Calculated with LDA in CP2K, the band gap and effective hole mass of 9 crystals that contain phosphorus are collected in the table below. Prior to the calculations, each structure was relaxed with PBEsol. Unlike the other columns, the mean atomic mass is taken from the formula rather than calculated.

```
crystal,structure,mean atomic mass (u),band gap (eV),hole mass (mₑ)
Al5GaP6,Cm,33,1.50,0.31
Al2GaP3,C222,36,1.51,0.29
GaPO4,C222_1,27,4.36,3.42
GaAlP2,Pmc2_1,40,1.33,0.32
ScGa2In3P6,Cm,60,0.82,0.23
Al5InAs3P3,Cm,47,1.25,0.24
Ga5As2P3,R3m,59,0.87,0.15
Si5GeP8,Cc,33,0.47,1.35
Al3As2P,Imm2,44,1.46,0.27
```

Crystals with a larger effective hole mass mostly have a lower mean atomic mass, though not in every case. Against the tendency, GaAlP2 shows a larger effective hole mass than Al5GaP6 (0.32 mₑ vs. 0.31 mₑ), while its mean atomic mass is higher (40 u vs. 33 u). The largest effective hole mass in the table belongs to GaPO4 (3.42 mₑ), the smallest to Ga5As2P3 (0.15 mₑ).

Measured band gaps are usually larger than those from LDA.